**Results for crystals of two elements: density of states near the Fermi level, formation energy, density and Fermi velocity**

The table lists 9 crystals of two elements with their density of states near the Fermi level, formation energy, density and Fermi velocity. We calculated these values with r2SCAN, using VASP.

```
crystal               DOS within 0.2 eV of the Fermi level (states/eV per atom)  formation energy (eV/atom)  density (g/cm³)  mean Fermi velocity (×10⁵ m/s)
TiN (zinc blende)                                                          0.39                      -1.669            4.267                            5.48
Al2Au (antifluorite)                                                       0.29                      -0.493            7.697                           11.20
Zr3Ga (Cu3Au type)                                                         0.71                      -0.360            6.958                            3.62
LaAg2 (P6/mmm)                                                             0.77                      -0.303            7.949                            4.57
TaNi3 (Fm-3m)                                                              1.08                      -0.146           12.129                            2.69
IrRe3 (I4/mmm)                                                             0.70                      -0.091           21.422                            5.94
Cu3Mo (P-6m2)                                                              0.61                       0.232            9.278                            5.33
CoW (CsCl type)                                                            0.67                       0.268           14.940                            4.97
Ag2Mo (Immm)                                                               0.69                       0.658           10.365                            4.07
```

- At 21.422 g/cm³, IrRe3 shows the highest density of the set. TiN shows the lowest, with 4.267 g/cm³.
- In most cases, the crystals with a higher formation energy also have a higher density.
- Ag2Mo and IrRe3 form an exception. Ag2Mo leads in formation energy, with 0.658 eV/atom against -0.091 eV/atom. Its density is lower nonetheless, with 10.365 g/cm³ against 21.422 g/cm³.